Using VASP, the volume per atom and Fermi velocity were calculated at the PBEsol level for 7 crystals that contain antimony, and the values are summarised in the following table.

| crystal | structure | volume per atom (Å³) | mean Fermi velocity (×10⁵ m/s) |
|---|---|---|---|
| Ni2AuSb | Heusler | 14.469 | 5.36 |
| GaIr2Sb | P-6m2 | 17.711 | 7.59 |
| Ag2AuSb | P-3m1 | 19.210 | 9.91 |
| TaGe2Sb | R3m | 20.168 | 3.87 |
| AgSb | NiAs type | 22.929 | 8.15 |
| In2SbAs | C222 | 24.503 | 9.91 |
| InSb | C2/m | 26.164 | 11.76 |

The largest volume per atom in the table is that of InSb (26.164 Å³), and the smallest is that of Ni2AuSb (14.469 Å³). Crystals with a higher Fermi velocity generally have a larger volume per atom as well. GaIr2Sb and TaGe2Sb depart from this pattern: with 7.59 ×10⁵ m/s against 3.87 ×10⁵ m/s, GaIr2Sb has the higher Fermi velocity, yet its volume per atom of 17.711 Å³ is smaller than the 20.168 Å³ found for TaGe2Sb.